### Calculated ionisation energy and mean nearest-neighbour distance in films with (110) faces

This table covers 9 films with (110) faces. For each crystal it gives ionisation energy and mean nearest-neighbour distance, as calculated with PBE+D3 in SIESTA.

| crystal | crystal structure | film | ionisation energy (eV) | mean nearest-neighbour distance (Å) |
|---|---|---|---|---|
| CdO(110) | zinc blende | 5.4 Å | 5.5 | 2.148 |
| CsF(110) | rock salt | 8.5 Å | 4.5 | 2.829 |
| Zn5Se3O2(110) | – | 10 Å, O at the surface | 5.0 | 2.198 |
| Zn5Se3S2(110) | – | 10 Å, S at the surface | 5.7 | 2.381 |
| InSb(110) | zinc blende | 11.7 Å | 4.4 | 2.856 |
| CsKF2(110) | P4/mmm | 8.8 Å | 4.9 | 2.775 |
| ZnSe(110) | zinc blende | 8.0 Å | 5.9 | 2.447 |
| CdS(110) | zinc blende | 6.2 Å | 5.7 | 2.512 |
| AlN(110) | zinc blende | 6.2 Å | 5.8 | 1.840 |

- Of the crystals in the table, ZnSe(110) has the highest ionisation energy, at 5.9 eV. The lowest ionisation energy belongs to InSb(110), at 4.4 eV.
- Crystals with a higher ionisation energy mostly have a smaller mean nearest-neighbour distance. The rule has exceptions.
- The tendency fails for ZnSe(110) and CdO(110). The ionisation energy is 5.9 eV for ZnSe(110) and 5.5 eV for CdO(110). The mean nearest-neighbour distance is 2.447 Å for ZnSe(110) and 2.148 Å for CdO(110), so that of ZnSe(110) is larger.